Computed values of density and volume per atom for crystals that contain tin

VASP calculations with r2SCAN provided the density and volume per atom of the 12 crystals that contain tin in the table. The mean atomic mass is determined by the formula and requires no calculation.

| crystal | density (g/cm³) | volume per atom (Å³) | mean atomic mass (u) |
|---|---|---|---|
| ZnSi2SnO6 (C2/c) | 4.2 | 13.29 | 34 |
| VSn3O8 (Immm) | 6.4 | 11.57 | 45 |
| HfGeSn2O8 (Immm) | 7.4 | 11.52 | 51 |
| Si4Ge5Sn3C4 (Cm) | 5.5 | 16.57 | 55 |
| CoNi2Cu3Sn2 (Pm) | 9.6 | 13.12 | 76 |
| CuAg2Sn3 (R-3c) | 8.1 | 21.68 | 106 |
| NiAg11Sn3Sb (Pm) | 9.7 | 18.47 | 108 |
| In2Ag3Sn (P4/mmm) | 8.9 | 20.89 | 112 |
| CuAgHgSnTe4 (C2) | 6.5 | 32.07 | 125 |
| Ag2HgSnTe4 (Amm2) | 6.4 | 34.11 | 131 |
| InAuSn (P3m1) | 9.9 | 24.13 | 144 |
| Au3PdSn (P3m1) | 13.8 | 19.65 | 163 |

- The volume per atom ranges from 11.52 Å³ for HfGeSn2O8 to 34.11 Å³ for Ag2HgSnTe4.
- Crystals with a larger volume per atom generally have a higher mean atomic mass as well.
- CuAgHgSnTe4 departs from this tendency: its volume per atom is larger than that of Au3PdSn (32.07 Å³ against 19.65 Å³), yet its mean atomic mass is lower (125 u against 163 u).
- The 3 crystals in the table that contain oxygen differ in mean volume per atom from the others: 12.13 Å³ compared with 22.30 Å³.